Using PBE calculations run in Quantum ESPRESSO, the maximum atomic spin moment and work function were determined for 10 films that contain iron. The results are shown below.

| crystal | crystal structure | film | max. spin moment of an atom (μB) | work function (eV) |
|---|---|---|---|---|
| FeCl2(100) | rutile | 14.9 Å | 3.5 | 5.7 |
| Fe3Co2Ni(100) | Cmmm | 5.8 Å | 3.0 | 4.8 |
| FeCo(11-20) | WC type | 6.2 Å | 2.9 | 4.2 |
| Fe4Co(0001) | R-3m | 12.3 Å | 2.8 | 3.9 |
| Fe2Ni3(001) | Immm | 6.3 Å | 2.8 | 4.5 |
| FeNi6(100) | C2/m | 8.2 Å | 2.8 | 4.7 |
| LaMnFeGe2(100) | I-4m2 | 8.2 Å | 2.7 | 3.9 |
| Fe2Si(10-10) | P-3m1 | 10.2 Å | 2.6 | 4.6 |
| FeSe(11-20) | NiAs type | 5.7 Å | 2.4 | 4.9 |
| AlFe(110) | CsCl type | 10.2 Å | 2.0 | 4.6 |

Within this set, the work function of a crystal gives little indication of its maximum atomic spin moment.